Densities of states near the Fermi level of crystals of four elements

I ran PBEsol calculations in PySCF 2.15.1 for 12 crystals of four elements, and the table gives the resulting densities of states near the Fermi level. I used structures that had been relaxed beforehand with PBE. The mean atomic mass was not a result of the calculations but followed from the formula.

```json
[
  {"crystal": "PdPtSiGe (Pmn2_1)", "DOS within 0.2 eV of the Fermi level (states/eV per atom)": 0.24, "mean atomic mass (u)": 100.55},
  {"crystal": "FeSbAsS (P4/nmm)", "DOS within 0.2 eV of the Fermi level (states/eV per atom)": 0.62, "mean atomic mass (u)": 71.15},
  {"crystal": "SrCaAl2O6 (P4/mmm)", "DOS within 0.2 eV of the Fermi level (states/eV per atom)": 0.63, "mean atomic mass (u)": 27.77},
  {"crystal": "GaInSbAs (P3m1)", "DOS within 0.2 eV of the Fermi level (states/eV per atom)": 0.13, "mean atomic mass (u)": 95.31},
  {"crystal": "AlInAs2N4 (P-4m2)", "DOS within 0.2 eV of the Fermi level (states/eV per atom)": 0.29, "mean atomic mass (u)": 43.46},
  {"crystal": "Al3SbAs2P2 (Fmm2)", "DOS within 0.2 eV of the Fermi level (states/eV per atom)": 0.20, "mean atomic mass (u)": 51.81},
  {"crystal": "Ba2VRuO6 (P4/mmm)", "DOS within 0.2 eV of the Fermi level (states/eV per atom)": 0.38, "mean atomic mass (u)": 52.27},
  {"crystal": "Sr2TaSnO6 (Fm-3m)", "DOS within 0.2 eV of the Fermi level (states/eV per atom)": 0.20, "mean atomic mass (u)": 57.09},
  {"crystal": "Ba2TiMoO6 (P4/mmm)", "DOS within 0.2 eV of the Fermi level (states/eV per atom)": 0.27, "mean atomic mass (u)": 51.45},
  {"crystal": "NbVCN (P3m1)", "DOS within 0.2 eV of the Fermi level (states/eV per atom)": 0.51, "mean atomic mass (u)": 42.47},
  {"crystal": "GaInSbP (P3m1)", "DOS within 0.2 eV of the Fermi level (states/eV per atom)": 0.17, "mean atomic mass (u)": 84.32},
  {"crystal": "CoNiRuSi6 (P3m1)", "DOS within 0.2 eV of the Fermi level (states/eV per atom)": 0.38, "mean atomic mass (u)": 43.02}
]
```

There was a general tendency for a higher mean atomic mass to go with a lower density of states near the Fermi level. This did not hold for FeSbAsS compared with AlInAs2N4. With a higher mean atomic mass of 71.15 u against 43.46 u, FeSbAsS still had a higher density of states near the Fermi level, 0.62 states/eV per atom against 0.29 states/eV per atom. For the 3 crystals that contain indium, the density of states near the Fermi level averaged 0.20 states/eV per atom, compared with 0.38 states/eV per atom for the remaining ones.